## Films with (110) faces that contain ruthenium: surface energy and mean nearest-neighbour distance

Below are MACE-MPA-0 results for 16 films with (110) faces that contain ruthenium. The calculations were run in MACE 0.3.16 and give the surface energy and mean nearest-neighbour distance of each crystal.

```
crystal,crystal structure,film,surface energy (J/m²),mean nearest-neighbour distance (Å)
ZnPdRuPb(110),P4mm,4.6 Å,0.6,2.6284
RuOsAs4(110),P2/m,5.3 Å,1.0,2.4260
CoRuSi2(110),P4/mmm,8.1 Å,1.4,2.3927
Al5Cu3Ru2(110),C2/m,7.9 Å,1.6,2.4913
Fe2PdRu(110),P4/mmm,6.3 Å,1.7,2.5580
LiCrRu2(110),Heusler,4.1 Å,1.7,2.4437
Hf2NiRu(110),P4/mmm,6.8 Å,1.8,2.6939
ZrRu(110),CsCl type,4.6 Å,1.8,2.7051
Mn2RuSi(110),F-43m,4.0 Å,1.8,2.4747
NiPtRu2(110),Pmmm,4.3 Å,1.8,2.5190
Fe2NiRu(110),P4/mmm,4.2 Å,1.9,2.4209
TiCuRuW(110),P4mm,6.6 Å,2.1,2.5339
AgRu3(110),P4/mmm,5.7 Å,2.1,2.6526
Al5CoRu4(110),P4/mmm,8.3 Å,2.2,2.5457
Co2RhRu(110),P4/mmm,3.7 Å,2.3,2.4412
NiRu3(110),Cmc2_1,9.0 Å,2.9,2.5507
```

The surface energy of NiRu3(110) is the highest in this set, at 2.9 J/m². At the other end, ZnPdRuPb(110) has a surface energy of 0.6 J/m². The data give no sign of a systematic connection between surface energy and mean nearest-neighbour distance.